Results for crystals that contain silicon: volume per atom and band gap

In this table you will find 18 crystals that contain silicon. I computed their volume per atom and band gap with HSE06, running VASP. The mean atomic mass is taken from the formula, so it is not a calculated result like the rest of the table.

| crystal | structure | mean atomic mass (u) | volume per atom (Å³) | band gap (eV) |
|---|---|---|---|---|
| ZnAg2SiTe4 | I-4 | 102 | 30.062 | 1.56 |
| MgAg2SiTe4 | I-4 | 97 | 31.346 | 1.80 |
| CdAgAuSiSe4 | I-4 | 95 | 25.592 | 0.98 |
| Au2SiPbS4 | I222 | 95 | 25.329 | 2.34 |
| ZnCu2SiTe4 | I-42m | 91 | 26.791 | 1.12 |
| TiPtSi | Pnma | 90 | 14.591 | 0.00 |
| Sr3SiO | Imma | 61 | 25.602 | 0.62 |
| TiPdSi | Pnma | 61 | 14.549 | 0.00 |
| Cu2SiS3 | Cc | 42 | 17.690 | 2.61 |
| CuSiPS | R3m | 39 | 17.825 | 1.04 |
| SnSiO4 | Pmma | 35 | 21.941 | 4.34 |
| SnSiO4 | P6_3 | 35 | 19.567 | 5.07 |
| Mg4SiGe | P4/mmm | 33 | 21.333 | 0.43 |
| ZnSiN2 | R-3m | 30 | 8.503 | 3.76 |
| Be2SiGeP4 | I-4 | 30 | 16.911 | 1.58 |
| GeSiO3 | cubic perovskite | 30 | 9.091 | 3.51 |
| Mg2Si | antifluorite | 26 | 21.129 | 0.57 |
| SiO2 | P4_12_12 | 20 | 15.173 | 7.42 |

At one end of the range in volume per atom stands MgAg2SiTe4 with 31.346 Å³, at the other ZnSiN2 with 8.503 Å³. Broadly, I see mean atomic mass and volume per atom rising and falling together here, in the sense that a higher mean atomic mass tends to come with a larger volume per atom. I would point to TiPtSi and Mg4SiGe as a case that goes against this. Although TiPtSi has the higher mean atomic mass (90 u, compared with 33 u), its volume per atom (14.591 Å³) is smaller than that of Mg4SiGe (21.333 Å³). Among the 3 crystals that contain tellurium, the volume per atom averages 29.400 Å³. Among the others it averages 18.322 Å³.